This table records the mean nearest-neighbour distance and surface energy calculated for 7 films that contain gold. SevenNet was used with SevenNet-0 throughout.

```
crystal          crystal structure   film  mean nearest-neighbour distance (Å)  surface energy (J/m²)
Au2PtIr(11-20)               P-6m2  8.3 Å                               2.6580                   1.48
Ni2AuSn(110)               Heusler  4.4 Å                               2.5736                   1.03
CuAu3(311)              Cu3Au type  7.2 Å                               2.5953                   0.89
Tl2Au(101)                  I4/mcm  6.8 Å                               2.8999                   0.21
Cu2AgAuSn2(100)               I4mm  4.2 Å                               2.6473                   0.66
Li2Au3Sn(010)                 C2/m  4.2 Å                               2.6948                   0.51
CuAuSn2(11-20)               P-3m1  8.5 Å                               2.6792                   0.50
```

Of the crystals in the table, Au2PtIr(11-20) had the highest surface energy, at 1.48 J/m², and Tl2Au(101) the lowest, at 0.21 J/m². Crystals with a larger mean nearest-neighbour distance mostly had a lower surface energy. One counterexample was Au2PtIr(11-20), whose mean nearest-neighbour distance of 2.6580 Å was larger than that of CuAu3(311), at 2.5953 Å. Its surface energy, 1.48 J/m², was nevertheless higher than the 0.89 J/m² found for CuAu3(311). Au2PtIr(11-20) and Cu2AgAuSn2(100) had nearly the same mean nearest-neighbour distance, 2.6580 Å and 2.6473 Å, but clearly different surface energies, 1.48 J/m² and 0.66 J/m².